Density and formation energy for crystals that contain bismuth: calculated values

For 18 crystals that contain bismuth, the density and formation energy were calculated with PBE, using Quantum ESPRESSO 7.5, and are collected in the following table.

| crystal | structure | density (g/cm³) | formation energy (eV/atom) |
|---|---|---|---|
| Ga4BiP3 | P-4m2 | 5.1 | −0.238 |
| BiSb | NiAs type | 8.3 | 0.089 |
| Ba4BiP | Cmcm | 5.3 | −0.749 |
| Hf12CoAgBi4 | P-62m | 13.1 | −0.182 |
| Cd2BiAsSe6 | P31m | 6.0 | −0.176 |
| CuBiBr4 | Cmmm | 5.2 | −0.616 |
| K2TaBiO6 | Fm-3m | 6.7 | −1.819 |
| BiAsO4 | I4_1/a | 7.3 | −1.231 |
| LaAl2BiO6 | P4_2/mcm | 7.4 | −2.643 |
| Ba2Bi2O5 | P2_1/c | 7.2 | −1.904 |
| Mg2Bi | P6/mmm | 5.4 | 0.049 |
| Bi7As3 | Cm | 8.6 | 0.044 |
| Zr6BiSb | P-6m2 | 8.1 | −0.289 |
| K2BiSbO6 | R3 | 4.9 | −1.370 |
| Ge2BiSbTe5 | Cm | 6.2 | −0.089 |
| AlInBi2 | R-3m | 8.0 | 0.117 |
| Ga4BiN3 | P-4m2 | 6.8 | −0.149 |
| Cs4TaBiH12 | P-3m1 | 4.3 | 0.159 |

Of all crystals listed, Hf12CoAgBi4 has the highest density, at 13.1 g/cm³, and Cs4TaBiH12 the lowest, at 4.3 g/cm³. Within this table, the formation energy gives no clear indication of the density.